### Computed electron affinity and band gap of selected films with (10-10) faces

For 8 films with (10-10) faces, the electron affinity and band gap were calculated with PBE+D3(BJ) using GPAW, and the results are given below. The calculations used crystal structures that had been relaxed beforehand with PBEsol.

| crystal | crystal structure | film | electron affinity (eV) | band gap (eV) |
|---|---|---|---|---|
| Sr2MgH6(10-10) | P-3m1 | 18.7 Å | 1.2 | 1.663 |
| GaP(10-10) | wurtzite | 6.6 Å | 3.7 | 1.545 |
| CdTe(10-10) | wurtzite | 11.9 Å | 3.9 | 1.293 |
| Cd4TeSe3(10-10) | – | 15 Å, Te at the surface | 4.3 | 0.689 |
| BP(10-10) | wurtzite | 16.5 Å | 4.5 | 0.423 |
| ZnS(10-10) | wurtzite | 9.8 Å | 3.6 | 2.350 |
| Cd4Se3S(10-10) | – | 15 Å, S at the surface | 4.7 | 1.178 |
| CdSe(10-10) | – | 15 Å, Se at the surface | 4.6 | 1.109 |

ZnS(10-10) has the largest band gap in the table, 2.350 eV, and BP(10-10) has the smallest, 0.423 eV. Crystals with a larger band gap mostly have a smaller electron affinity. Cd4Se3S(10-10) goes against this tendency: its band gap is larger than that of Cd4TeSe3(10-10) (1.178 eV against 0.689 eV), yet its electron affinity is larger (4.7 eV against 4.3 eV).